# Change in volume per atom and distance to the site's neighbours for a set of point defects in crystals that contain carbon

Calculations with SevenNet-l3i5 in SevenNet 0.13.0 were carried out for 9 point defects in crystals that contain carbon, and the resulting change in volume per atom and distance to the site's neighbours are tabulated below.

```
crystal      crystal structure                      defect  change in volume (%)  mean distance to neighbours (Å)
Ti3Nb3Al2C4              P-3m1                      25% In                   1.3                           3.0785
Nb3VC2N2                 P-6m2                    16.7% Bi                  14.8                           2.7906
Zr2AlC                P6_3/mmc   S-doped, cell of 32 atoms                   1.4                           2.4599
HfTa2C3                  P-3m1   B-doped, cell of 24 atoms                   0.7                           2.3093
ZrTa6C7                   R-3m   N-doped, cell of 42 atoms                  −0.3                           2.3048
TaNbC2                  P4/mmm   N-doped, cell of 32 atoms                  −0.3                           2.2890
TaSi4C5                   P3m1  In-doped, cell of 70 atoms                   1.3                           2.1832
GaMo2C                P6_3/mmc                       25% W                   0.1                           2.1158
Si4GeC5                    R3m  Sb-doped, cell of 40 atoms                   2.3                           2.0872
```

If the crystals are sorted by change in volume per atom, the values of distance to the site's neighbours show no recognisable trend. The largest distance to the site's neighbours in the table is found for Ti3Nb3Al2C4 with 25% In, at 3.0785 Å, and the smallest distance to the site's neighbours for Sb-doped Si4GeC5, at 2.0872 Å. Averaged over the 3 crystals that contain niobium, the distance to the site's neighbours comes to 2.7194 Å, against 2.2434 Å for the crystals that do not.